## Calculated density of states near the Fermi level and net spin moment per atom of films that contain nickel

The following table gives density of states near the Fermi level and net spin moment per atom for 10 films that contain nickel. These are calculated values, obtained with FLEUR MaX-R8.1 at the LDA (VWN) level. All structures were first relaxed at the PBE level.

```
crystal,crystal structure,film,DOS within 0.2 eV of the Fermi level (states/eV per atom),net moment per atom (μB)
Co5Ni2(111),–,"14 Å, Ni at the surface",1.287,1.4
FeNi3(111),–,"10 Å, Ni at the surface",0.927,1.2
NiIr2(0001),–,"13 Å, Ir at the surface",1.670,0.0
Fe2NiRu(110),P4/mmm,4.2 Å,1.843,1.7
Fe5Co6Ni9(111),–,"10 Å, Co at the surface",1.044,1.5
NiPdIr(0001),–,"13 Å, Pd at the surface",1.495,0.1
Fe5Ni9Pt6(111),–,"10 Å, Pt at the surface",0.864,1.1
Fe5Ni9Pd6(111),–,"10 Å, Pd at the surface",0.853,1.1
VCrNi4(010),–,"7 Å, Cr at the surface",1.401,0.4
NiPt(110),P4/mmm,7.7 Å,1.770,0.5
```

Comparing net spin moment per atom with density of states near the Fermi level across the table shows no obvious pattern. The density of states near the Fermi level ranges from 0.853 states/eV per atom for Fe5Ni9Pd6(111) to 1.843 states/eV per atom for Fe2NiRu(110). The 5 crystals that contain iron have a mean density of states near the Fermi level of 1.106 states/eV per atom, against 1.525 states/eV per atom for the remainder.